Band gap, ionisation energy and electron affinity of films that contain germanium from calculation

The table below lists the band gap, ionisation energy and electron affinity of 11 films that contain germanium, all of which were calculated with LDA in GPAW 26.7.0. Before these calculations, the crystal structures had been relaxed with PBEsol.

```json
[
  {"crystal": "Ca2ZrGeB2P2(100)", "crystal structure": "–", "film": "8 Å, Zr at the surface", "band gap (eV)": 0.28, "ionisation energy (eV)": 3.4, "electron affinity (eV)": 3.149},
  {"crystal": "CdGeP2(11-20)", "crystal structure": "R3m", "film": "8.0 Å", "band gap (eV)": 0.40, "ionisation energy (eV)": 5.2, "electron affinity (eV)": 4.845},
  {"crystal": "CdGeAsP(11-20)", "crystal structure": "R3m", "film": "8.2 Å", "band gap (eV)": 0.41, "ionisation energy (eV)": 5.2, "electron affinity (eV)": 4.791},
  {"crystal": "GeSnTe2(11-20)", "crystal structure": "C2/m", "film": "8.6 Å", "band gap (eV)": 0.44, "ionisation energy (eV)": 4.5, "electron affinity (eV)": 4.101},
  {"crystal": "ZnTl2GeSe4(100)", "crystal structure": "I-42m", "film": "11.9 Å", "band gap (eV)": 0.52, "ionisation energy (eV)": 5.7, "electron affinity (eV)": 5.225},
  {"crystal": "GeTe(11-20)", "crystal structure": "R3m", "film": "16.6 Å", "band gap (eV)": 0.63, "ionisation energy (eV)": 4.8, "electron affinity (eV)": 4.146},
  {"crystal": "GeS(11-20)", "crystal structure": "R3m", "film": "5.6 Å", "band gap (eV)": 0.75, "ionisation energy (eV)": 4.9, "electron affinity (eV)": 4.178},
  {"crystal": "GeSn(10-10)", "crystal structure": "wurtzite", "film": "3.7 Å, H-capped", "band gap (eV)": 1.24, "ionisation energy (eV)": 5.0, "electron affinity (eV)": 3.728},
  {"crystal": "Si3GeSn2(100)", "crystal structure": "I-4m2", "film": "4.1 Å, H-capped", "band gap (eV)": 1.38, "ionisation energy (eV)": 4.9, "electron affinity (eV)": 3.501},
  {"crystal": "SiGeN2O(010)", "crystal structure": "Cc", "film": "5.6 Å", "band gap (eV)": 2.16, "ionisation energy (eV)": 6.5, "electron affinity (eV)": 4.301},
  {"crystal": "GeO2(001)", "crystal structure": "rutile", "film": "5.8 Å", "band gap (eV)": 2.26, "ionisation energy (eV)": 8.4, "electron affinity (eV)": 6.174}
]
```

As a rule, though not without exceptions, the crystals with a higher ionisation energy are also those with a larger electron affinity. One pair that departs from this trend is GeSn(10-10) and GeTe(11-20). Although the ionisation energy of GeSn(10-10) is higher (5.0 eV compared with 4.8 eV), its electron affinity of 3.728 eV is smaller than the 4.146 eV found for GeTe(11-20). Another exception is found when Si3GeSn2(100) is compared with GeSnTe2(11-20). With 4.9 eV against 4.5 eV, Si3GeSn2(100) has the higher ionisation energy of the two, yet its electron affinity is smaller, namely 3.501 eV as opposed to 4.101 eV for GeSnTe2(11-20). Within the table, GeO2(001) has the highest ionisation energy, at 8.4 eV, while Ca2ZrGeB2P2(100) has the lowest, at 3.4 eV.